# Computed electron affinity, ionisation energy, mean nearest-neighbour distance and minimum direct gap for films that contain zinc

This table brings together 11 films that contain zinc and their electron affinity, ionisation energy, mean nearest-neighbour distance and minimum direct gap. The numbers come from LDA calculations run in GPAW 26.7.0.

| crystal | crystal structure | film | electron affinity (eV) | ionisation energy (eV) | mean nearest-neighbour distance (Å) | minimum direct gap (eV) |
|---|---|---|---|---|---|---|
| ZnGeAs2(110) | I-42d | 7.9 Å | 4.8 | 5.09 | 2.38 | 0.8 |
| ZnCd2SeS2(010) | Cm | 8.0 Å | 4.4 | 6.01 | 2.34 | 1.7 |
| Zn2AsBr(11-20) | R3m | 6.1 Å | 4.2 | 5.59 | 2.36 | 1.4 |
| ZnHg4Te5(100) | Imm2 | 6.7 Å | 4.2 | 5.09 | 2.67 | 0.9 |
| ZnSe(110) | zinc blende | 9.8 Å | 4.0 | 5.79 | 2.37 | 1.8 |
| Zn3SeS2(010) | Cc | 5.7 Å | 4.0 | 6.06 | 2.26 | 2.3 |
| Zn2CdSe3(11-20) | P3m1 | 4.0 Å | 3.8 | 5.92 | 2.37 | 2.1 |
| Zn2SeS(11-20) | P3m1 | 7.7 Å | 3.8 | 6.11 | 2.28 | 2.3 |
| MgZnO2(001) | – | 8 Å, Zn at the surface | 3.8 | 5.25 | 2.08 | 2.8 |
| MgZn2S3(010) | Cm | 11.5 Å | 3.6 | 6.14 | 2.28 | 2.6 |
| BaZn2As2(010) | Pnma | 4.2 Å | 3.1 | 3.99 | 2.54 | 0.9 |

The ionisation energy ranges from 3.99 eV for BaZn2As2(010) up to 6.14 eV for MgZn2S3(010). The minimum direct gap and the ionisation energy mostly go up together in this table: a larger minimum direct gap usually comes with a higher ionisation energy.

Not all crystals follow this pattern. The minimum direct gap is larger for MgZnO2(001) (2.8 eV) than for ZnCd2SeS2(010) (1.7 eV), whereas the ionisation energy of MgZnO2(001) (5.25 eV) is lower than that of ZnCd2SeS2(010) (6.01 eV). The mean ionisation energy is 4.89 eV among the 3 crystals that contain arsenic, compared with 5.80 eV among the rest.